## Volume per atom and band gap for a set of crystals of space group Cmc2_1

Values: volume per atom and band gap of 6 crystals of space group Cmc2_1, obtained from PW91 calculations run in SIESTA.

| crystal | volume per atom (Å³) | band gap (eV) |
|---|---|---|
| Li2SiO3 | 10.157 | 5.04 |
| Li2GeO3 | 11.173 | 3.35 |
| Si2N2O | 12.129 | 5.05 |
| Ti2N2O | 16.703 | 2.05 |
| Ga2InP3 | 22.954 | 0.93 |
| Cs2S3 | 35.875 | 1.32 |

Of all entries, Cs2S3 has the largest volume per atom, at 35.875 Å³, while Li2SiO3 has the smallest, at 10.157 Å³. In most pairs of crystals, the one with the larger band gap has the smaller volume per atom. Si2N2O goes against this: its band gap is larger than that of Li2SiO3 (5.05 eV against 5.04 eV), yet its volume per atom is larger (12.129 Å³ against 10.157 Å³). Measured volumes are usually slightly smaller than those from PW91, so its densities are slightly too low.